Listed below are the minimum direct gaps of 13 crystals that contain phosphorus, as calculated with optB86b-vdW in VASP 6.6.1. The atomic positions and cell shapes were relaxed with r2SCAN first. No calculation is involved in the mean atomic mass. It is fixed by the formula.

```json
[
  {"crystal": "Ga2In3P5 (Imm2)", "mean atomic mass (u)": 63.88, "minimum direct gap (eV)": 0.79},
  {"crystal": "Al5GaP6 (P3m1)", "mean atomic mass (u)": 32.54, "minimum direct gap (eV)": 2.15},
  {"crystal": "Al3In2As3P2 (R3m)", "mean atomic mass (u)": 59.73, "minimum direct gap (eV)": 0.90},
  {"crystal": "Ga3As2P (Cmc2_1)", "mean atomic mass (u)": 65.00, "minimum direct gap (eV)": 0.85},
  {"crystal": "ZnSnP2 (I-42d)", "mean atomic mass (u)": 61.51, "minimum direct gap (eV)": 0.80},
  {"crystal": "Ga3AsP2 (P3m1)", "mean atomic mass (u)": 57.67, "minimum direct gap (eV)": 1.15},
  {"crystal": "Na3PN2O6 (Imm2)", "mean atomic mass (u)": 18.66, "minimum direct gap (eV)": 2.44},
  {"crystal": "Ga3B2P5 (R3m)", "mean atomic mass (u)": 38.57, "minimum direct gap (eV)": 0.74},
  {"crystal": "TaNb2PO10 (Pm)", "mean atomic mass (u)": 39.84, "minimum direct gap (eV)": 1.56},
  {"crystal": "Al6Sb2AsP3 (P3m1)", "mean atomic mass (u)": 47.77, "minimum direct gap (eV)": 0.64},
  {"crystal": "HgP4 (P2_1/c)", "mean atomic mass (u)": 64.90, "minimum direct gap (eV)": 0.71},
  {"crystal": "AlIn2As2P (Imm2)", "mean atomic mass (u)": 72.91, "minimum direct gap (eV)": 0.50},
  {"crystal": "BPO4 (I-4)", "mean atomic mass (u)": 17.63, "minimum direct gap (eV)": 7.73}
]
```

Of all crystals here, AlIn2As2P comes out with the smallest minimum direct gap, 0.50 eV. At the other end is BPO4, with 7.73 eV. In most cases, the crystal with the larger minimum direct gap has the lower mean atomic mass. Ga3As2P and Al6Sb2AsP3 go against this tendency. With a minimum direct gap of 0.85 eV, Ga3As2P is above Al6Sb2AsP3 (0.64 eV), while the mean atomic mass of Ga3As2P, 65.00 u, is higher than that of Al6Sb2AsP3, 47.77 u.